Table of volume per atom and band gap for crystals that contain oxygen

This entry gives the calculated volume per atom and band gap for 19 crystals that contain oxygen, obtained with r2SCAN in VASP 6.6.1. The mean atomic mass does not come from the calculations. It follows from the formula.

| crystal | volume per atom (Å³) | mean atomic mass (u) | band gap (eV) |
|---|---|---|---|
| LaYAl2O6 (Pmma) | 10.51 | 37.78 | 4.5 |
| Sc2NiO4 (I4/mmm) | 10.82 | 30.37 | 0.0 |
| Ca2Co2O5 (P4/mmm) | 11.43 | 30.89 | 0.0 |
| ScVO4 (I4_1/amd) | 11.81 | 26.65 | 3.0 |
| Ti2AlBiO6 (P4/mmm) | 11.91 | 42.77 | 0.0 |
| ZnAlGaO4 (I-4) | 12.44 | 32.30 | 3.3 |
| Y4Hf2TiSnO14 (C2/m) | 12.60 | 50.14 | 3.6 |
| Ba2SbPO6 (Fm-3m) | 13.25 | 52.34 | 2.2 |
| MgSnO3 (R3m) | 13.30 | 38.20 | 1.7 |
| BaNaLaTeO6 (F-43m) | 13.64 | 52.28 | 3.6 |
| SrCaPt2O6 (P-6m2) | 13.69 | 61.39 | 1.9 |
| Hf4ZnCdO10 (Amm2) | 13.76 | 65.73 | 4.1 |
| BaHf2PbO6 (Pmm2) | 14.35 | 79.75 | 4.1 |
| WTeO6 (P6/mmm) | 14.61 | 50.93 | 0.8 |
| NaBiO2 (I4_1/amd) | 14.68 | 65.99 | 1.2 |
| Pt2PbO3 (Cmmm) | 15.44 | 107.56 | 0.0 |
| SnPbBiSbCl2O4 (Amm2) | 19.18 | 79.15 | 2.4 |
| CsRe2BiO8 (P-3m1) | 21.92 | 70.19 | 0.0 |
| SnO2 (I-42d) | 22.44 | 50.24 | 2.9 |

At 22.44 Å³, the volume per atom of SnO2 is the largest in the table. The smallest volume per atom belongs to LaYAl2O6, with 10.51 Å³. A larger volume per atom generally goes along with a higher mean atomic mass in this table, although the trend is not strict. Compared with BaHf2PbO6, SnO2 has a larger volume per atom (22.44 Å³ against 14.35 Å³) and still a mean atomic mass that is lower (50.24 u against 79.75 u). The mean volume per atom is 16.92 Å³ for the 4 crystals that contain bismuth and 13.61 Å³ for all other entries. Whether all of these crystals can be made does not follow from such calculations. Some exist only on paper.